# The formation energies of crystals that contain arsenic, as calculated

Here are 6 crystals that contain arsenic with their formation energies, calculated with LDA using GPAW. Unlike the other columns, the mean atomic mass is simply worked out from the formula.

| crystal | mean atomic mass (u) | formation energy (eV/atom) |
|---|---|---|
| TaAs (WC type) | 127.9 | −0.6265 |
| Al3In3Sb5As (P3m1) | 92.4 | −0.1243 |
| NbAs2 (C2/m) | 80.9 | −0.6069 |
| InNi2As (Pmn2_1) | 76.8 | −0.3016 |
| CuAsS (Pnma) | 56.8 | −0.2420 |
| B4As3P (Cm) | 37.4 | −0.1169 |

B4As3P has the highest formation energy in the table, at −0.1169 eV/atom, and TaAs the lowest, at −0.6265 eV/atom. There is a tendency for a higher formation energy to come with a lower mean atomic mass. Compare Al3In3Sb5As with InNi2As. The formation energy of Al3In3Sb5As is higher (−0.1243 eV/atom against −0.3016 eV/atom), and still its mean atomic mass of 92.4 u is higher than that of InNi2As, which is 76.8 u.